**Crystals that contain zirconium: shear modulus, bulk modulus and elastic constant C13**

For each of 19 crystals that contain zirconium, the table gives shear modulus, bulk modulus and elastic constant C13. The values come from calculations with PET-OMat-S, carried out in UPET 0.3.1.

| crystal | structure | shear modulus (GPa) | bulk modulus (GPa) | C13 (GPa) |
|---|---|---|---|---|
| BaZrP2O8 | P-3m1 | 36.72 | 62.93 | 27.9 |
| SrZrPd2As2 | R3m | 23.45 | 72.13 | 48.1 |
| Zr2Fe8WMo | P3m1 | 59.32 | 107.93 | 78.7 |
| ZrMn6Al3As3 | P-6m2 | 94.56 | 136.85 | 49.1 |
| ZrCrSiC | R3m | 41.85 | 145.74 | 109.6 |
| ZrTiC2 | P6_3mc | 43.32 | 149.45 | 94.2 |
| BaZrGa2O6 | P4/mmm | 88.52 | 164.64 | 97.8 |
| ZrRuSi2 | P4/mmm | 33.08 | 171.18 | 134.3 |
| ZrSi2C3 | I-4m2 | 60.14 | 175.64 | 121.5 |
| ZrPtRuSi2 | I-4m2 | 85.19 | 186.34 | 112.0 |
| ZrNbMoC2 | R3m | 105.07 | 206.73 | 130.2 |
| ZrSi3Ge2N8 | R-3m | 161.62 | 212.03 | 89.5 |
| Zr2HfSiO8 | I-42m | 48.30 | 212.59 | 123.7 |
| Zr4NbCrN6 | P-3m1 | 127.59 | 241.74 | 177.3 |
| Zr2CrCN2 | P-3m1 | 154.15 | 242.34 | 140.9 |
| ZrTi4N5 | R-3m | 148.18 | 262.62 | 180.0 |
| ZrV4N5 | R-3m | 115.37 | 266.45 | 226.4 |
| ZrTi2Nb2N5 | R3m | 123.89 | 267.16 | 214.2 |
| ZrWN2 | P-6 | 143.44 | 273.18 | 149.0 |

The bulk modulus is highest for ZrWN2 (273.18 GPa) and lowest for BaZrP2O8 (62.93 GPa). Where the elastic constant C13 is higher, the bulk modulus is mostly higher as well. Against the trend, ZrRuSi2, although its elastic constant C13 (134.3 GPa) is higher than that of ZrSi3Ge2N8 (89.5 GPa), has a bulk modulus of 171.18 GPa, which is lower than the 212.03 GPa of ZrSi3Ge2N8. Whether each of these crystals can be synthesized is not established by these calculations, and some are known only as hypothetical structures.